The elastic constant C13, elastic constant C12 and maximum zone-centre phonon frequency without LO shift given here for 8 crystals of space group P6_3/mmc are calculated values, obtained with SevenNet-l3i5 in SevenNet.

```
crystal   C13 (GPa)  C12 (GPa)  max. phonon at Γ, no LO shift (cm⁻¹)
LaAlSe3          54      56.42                                357.17
MgNi2Si          65      99.51                                380.53
InCoAu           81     138.23                                192.46
LiTlCo2          92      86.68                                324.12
Ta2Al3Rh        119     123.34                                576.24
Pd2Si           132     244.14                                329.81
CoIrSi          215     256.93                                368.74
GaRu3           224     258.94                                223.09
```

With 224 GPa, the elastic constant C13 of GaRu3 is the highest in the table. That of LaAlSe3, 54 GPa, is the lowest. Crystals with a higher elastic constant C12 tend to have a higher elastic constant C13 as well. The tendency is not followed by MgNi2Si and LiTlCo2. Although the elastic constant C12 of MgNi2Si is higher (99.51 GPa against 86.68 GPa), its elastic constant C13 is lower than that of LiTlCo2 (65 GPa against 92 GPa).